This memo reports the Young's modulus, density and band gap of 7 crystals of space group I4/mmm that contain oxygen. All values were calculated with PBEsol using the unnamed code.

```
crystal        Young's modulus (GPa)  density (g/cm³)  band gap (eV)
Na2La2Si3O10                   226.4             5.19           2.76
Sc2SeO2                         96.2             4.63           1.15
Ca4P2O                         113.9             2.68           1.14
Ca4As2O                        106.6             3.50           1.10
Ca4Sb2O                         86.8             4.02           0.81
Ca4Bi2O                         78.0             5.47           0.73
Ba2Fe2Se2Cl2O                   48.1             5.49           0.00
```

At 226.4 GPa, the Young's modulus of Na2La2Si3O10 is the highest in this set. That of Ba2Fe2Se2Cl2O, at 48.1 GPa, is the lowest. A tendency is apparent: where the band gap is larger, the Young's modulus is usually higher as well. The tendency is not followed by Sc2SeO2 and Ca4P2O. Here Sc2SeO2 has the larger band gap, 1.15 eV compared with 1.14 eV, while its Young's modulus of 96.2 GPa is lower than the value of 113.9 GPa for Ca4P2O.